Point defects in crystals that contain sulfur: maximum shift of a host atom and gap between filled and empty levels

Using GPAW and the PBE+D3(BJ) method, we computed the maximum shift of a host atom and gap between filled and empty levels for 6 point defects in crystals that contain sulfur, and the table gathers them in one place.

```
crystal	crystal structure	defect	max. shift of a host atom (Å)	gap between filled and empty levels (eV)
SnSeS	P3m1	F interstitial, cell of 25 atoms	0.7	0.00
Ga4TeSe2S	P3m1	Ga vacancy (site 3 of 4), cell of 31 atoms	1.6	0.00
WMoTe2S2	P3m1	Mo vacancy, cell of 23 atoms	0.2	0.00
MoSeS	P-6m2	Se-on-Mo antisite (next to 6 S), +0.8% biaxial strain in the (0001) plane, cell of 24 atoms	0.1	0.04
WSeS	P-6m2	Se-on-S antisite, cell of 24 atoms	0.0	0.82
Mo2Se3S	P3m1	S-on-Se antisite (site 1 of 3), cell of 24 atoms	0.0	0.70
```

The maximum shift of a host atom and the gap between filled and empty levels are broadly linked in an inverse way, in that crystals with a larger maximum shift of a host atom mostly show a smaller gap between filled and empty levels.